# Calculated maximum gap near the Fermi level and maximum shift of a host atom of point defects in crystals that contain oxygen

Below are the calculated maximum gap near the Fermi level and maximum shift of a host atom of 12 point defects in crystals that contain oxygen. All values come from PBE+D3(BJ) calculations in VASP.

```json
[
  {"crystal": "ZnAl2SiO6", "crystal structure": "P-3m1", "defect": "Al-on-Zn antisite, cell of 40 atoms", "max. gap near the Fermi level (eV)": 2.36, "max. shift of a host atom (Å)": 0.15},
  {"crystal": "MgPbO2", "crystal structure": "P4mm", "defect": "O vacancy, cell of 31 atoms", "max. gap near the Fermi level (eV)": 0.90, "max. shift of a host atom (Å)": 0.18},
  {"crystal": "CdH2O2", "crystal structure": "P-3m1", "defect": "H vacancy, cell of 29 atoms", "max. gap near the Fermi level (eV)": 1.63, "max. shift of a host atom (Å)": 0.27},
  {"crystal": "Si3As2O9", "crystal structure": "P6_3/m", "defect": "O vacancy (next to 1 As and 1 Si), cell of 27 atoms", "max. gap near the Fermi level (eV)": 3.58, "max. shift of a host atom (Å)": 0.40},
  {"crystal": "Ge2CO2", "crystal structure": "I-4m2", "defect": "Ge vacancy, cell of 24 atoms", "max. gap near the Fermi level (eV)": 0.83, "max. shift of a host atom (Å)": 0.44},
  {"crystal": "MgSnO2", "crystal structure": "P2_1/m", "defect": "Mg vacancy (4-fold site), cell of 31 atoms", "max. gap near the Fermi level (eV)": 2.25, "max. shift of a host atom (Å)": 0.51},
  {"crystal": "V2O5", "crystal structure": "P2_1/m", "defect": "O interstitial, cell of 29 atoms", "max. gap near the Fermi level (eV)": 0.77, "max. shift of a host atom (Å)": 0.68},
  {"crystal": "Hg2SiO4", "crystal structure": "Fddd", "defect": "O vacancy, cell of 27 atoms", "max. gap near the Fermi level (eV)": 1.57, "max. shift of a host atom (Å)": 0.71},
  {"crystal": "HgO", "crystal structure": "P3_121", "defect": "Hg vacancy, cell of 23 atoms", "max. gap near the Fermi level (eV)": 0.72, "max. shift of a host atom (Å)": 0.78},
  {"crystal": "Al2AsPO8", "crystal structure": "P222", "defect": "O interstitial, cell of 25 atoms", "max. gap near the Fermi level (eV)": 3.26, "max. shift of a host atom (Å)": 1.07},
  {"crystal": "NaBH8O7", "crystal structure": "P-1", "defect": "O vacancy (site 5 of 7), cell of 33 atoms", "max. gap near the Fermi level (eV)": 3.95, "max. shift of a host atom (Å)": 1.09},
  {"crystal": "MgI2O6", "crystal structure": "P3", "defect": "I interstitial, cell of 28 atoms", "max. gap near the Fermi level (eV)": 0.75, "max. shift of a host atom (Å)": 2.16}
]
```

The largest maximum gap near the Fermi level belongs to the O vacancy in NaBH8O7 (3.95 eV). The smallest belongs to the Hg vacancy in HgO (0.72 eV). Within this set, knowing the maximum shift of a host atom of a crystal says little about its maximum gap near the Fermi level.